### Lattice parameter c, mean nearest-neighbour distance, maximum zone-centre phonon frequency without LO shift and Poisson's ratio in crystals of the CdI2 type, calculated values

The table lists lattice parameter c, mean nearest-neighbour distance, maximum zone-centre phonon frequency without LO shift and Poisson's ratio for 10 crystals of the CdI2 type. All values were calculated with LDA in SIESTA 5.4.2.

```
crystal   c (Å)  mean nearest-neighbour distance (Å)  max. phonon at Γ, no LO shift (cm⁻¹)  Poisson's ratio
MgI2     6.6983                                 2.90                                   278           0.2557
ZrTe2    6.5129                                 2.87                                   224           0.2238
ZrSe2    5.9519                                 2.67                                   252           0.2174
HfS2     5.6517                                 2.51                                   340           0.2074
TaS2     5.6258                                 2.44                                   381           0.1951
NbS2     5.6223                                 2.45                                   408           0.1908
ZrS2     5.5793                                 2.53                                   331           0.2162
SnS2     5.5705                                 2.59                                   334           0.2460
NaGe2    4.8684                                 2.67                                   255           0.2886
PtS2     4.4596                                 2.38                                   354           0.2084
```

The Poisson's ratio follows the mean nearest-neighbour distance in most cases. A larger mean nearest-neighbour distance tends to mean a higher Poisson's ratio. An example that breaks the trend is NbS2, whose mean nearest-neighbour distance of 2.45 Å is larger than the 2.38 Å of PtS2, but whose Poisson's ratio of 0.1908 is lower than the 0.2084 of PtS2. The 6 crystals that contain sulfur have a mean Poisson's ratio of 0.2107. The others have a mean Poisson's ratio of 0.2464. The highest Poisson's ratio is that of NaGe2, at 0.2886. The lowest Poisson's ratio is that of NbS2, at 0.1908. Down one group: ZrS2 0.2162, ZrSe2 0.2174, ZrTe2 0.2238. The Poisson's ratio rises at each step.